**Crystals that contain hafnium: densities**

Below are densities of 11 crystals that contain hafnium, calculated with PBE using VASP 6.6.1. The mean atomic mass follows directly from each formula and is not a result of the calculations.

| crystal | structure | mean atomic mass (u) | density (g/cm³) |
|---|---|---|---|
| Hf4Ni4SiGe3 | P-43m | 99.6 | 9.964 |
| HfTa5C6 | P-3m1 | 96.3 | 14.000 |
| Hf3CN2 | C2/m | 95.9 | 13.306 |
| Hf4VCN4 | R3m | 83.3 | 12.251 |
| Ba2HfReO6 | P4/mmm | 73.5 | 8.662 |
| Zr2Hf2TiWN6 | C2 | 71.3 | 10.502 |
| SrHf2SnO6 | P4/mmm | 65.9 | 7.734 |
| CsScHf2O6 | P4/mmm | 63.1 | 7.526 |
| ZrHf2Ti4NbSi8 | Pmm2 | 59.8 | 6.222 |
| HfSiC2 | P6_3mc | 57.6 | 7.202 |
| HfSn2O6 | P-3m1 | 56.9 | 8.410 |

HfTa5C6 and ZrHf2Ti4NbSi8 mark the two ends of the range in density, with 14.000 g/cm³ and 6.222 g/cm³. As a rule, the entries with a higher density are also those with a higher mean atomic mass.

The trend does not hold for Hf3CN2 and Hf4Ni4SiGe3. Although the density of Hf3CN2 is higher (13.306 g/cm³ versus 9.964 g/cm³), its mean atomic mass is lower (95.9 u versus 99.6 u). More space per atom accounts for the difference. With 16.6 Å³ per atom against 12.0 Å³ for Hf3CN2, Hf4Ni4SiGe3 ends up less dense, although its atoms are heavier. Another case runs against the tendency. The density of HfSn2O6 (8.410 g/cm³) is higher than that of CsScHf2O6 (7.526 g/cm³), whereas the mean atomic mass of HfSn2O6 (56.9 u) is lower than the mean atomic mass of CsScHf2O6 (63.1 u). CsScHf2O6 is the less dense of the two even with heavier atoms. The reason is the room they take, 13.9 Å³ per atom compared with 11.2 Å³ for HfSn2O6, because density is mass per atom over volume per atom.

Volumes from PBE tend to be slightly larger than measured ones, which makes the densities slightly too low. Whether each of these crystals can be made is not settled by such calculations, and some of them exist only on paper.